# The Debye temperature and elastic constant C44 of crystals that contain hafnium

For 10 crystals that contain hafnium, we calculated the Debye temperature and elastic constant C44 with PBEsol, using Quantum ESPRESSO. The results are collected in the table below.

| crystal | elastic Debye temperature (K) | C44 (GPa) |
|---|---|---|
| HfMoN2 (P-6m2) | 613.6 | 195.0 |
| Hf2SiN4 (spinel) | 586.2 | 147.1 |
| Hf2TiN3 (I4/mmm) | 579.1 | 129.3 |
| SrHfN2 (R-3m) | 511.2 | 111.0 |
| HfMoSi (P3m1) | 278.9 | 80.3 |
| HfGeO4 (I4_1/a) | 521.5 | 80.2 |
| HfZnO3 (R3c) | 448.3 | 78.0 |
| HfAl3 (Cu3Au type) | 421.4 | 77.7 |
| HfZnCu2 (Heusler) | 290.5 | 75.5 |
| Hf3Ge (Pm-3n) | 242.2 | 32.5 |

Broadly, where the elastic constant C44 is higher, the Debye temperature is higher too. HfMoSi and HfZnO3 run against this pattern. HfMoSi has the higher elastic constant C44 (80.3 GPa vs. 78.0 GPa), and still its Debye temperature, 278.9 K, is lower than the 448.3 K found for HfZnO3. The elastic constant C44 ranges from 32.5 GPa for Hf3Ge to 195.0 GPa for HfMoN2.